MACE 0.3.16 calculations at the MACE-MPA-0 level provide the elastic constant C12, longitudinal speed of sound, elastic constant C13 and minimum optical phonon frequency listed here for 8 crystals of space group P4/mmm that contain oxygen.

| crystal | C12 (GPa) | longitudinal speed of sound (km/s) | C13 (GPa) | min. optical phonon at Γ (cm⁻¹) |
|---|---|---|---|---|
| ZnCuO2 | 118.6 | 5.9 | 169.3 | 115.88 |
| LiHgO | 5.0 | 3.5 | 31.2 | 84.45 |
| InSb2BrO4 | 110.9 | 4.2 | 26.1 | 47.61 |
| Mg2ZnHgO4 | 118.1 | 5.4 | 115.7 | −41.34 |
| LaYTi2O6 | 144.1 | 7.4 | 133.0 | −125.92 |
| CaCdO2 | 66.6 | 5.7 | 66.0 | −170.89 |
| Ba2LuTaO6 | 81.2 | 5.6 | 69.3 | −188.52 |
| Mg2ZnGeO4 | 111.5 | 6.5 | 111.5 | −330.11 |

- The table shows a tendency for a higher elastic constant C13 to go along with a higher longitudinal speed of sound.
- Mg2ZnHgO4 and CaCdO2 go against this tendency. The elastic constant C13 of Mg2ZnHgO4 is higher (115.7 GPa against 66.0 GPa), but its longitudinal speed of sound is lower (5.4 km/s against 5.7 km/s).
- With 7.4 km/s, LaYTi2O6 has the highest longitudinal speed of sound listed, while LiHgO has the lowest at 3.5 km/s.

In the phonon table, negative frequencies stand for imaginary ones, which indicates that the structure is not stable in this form.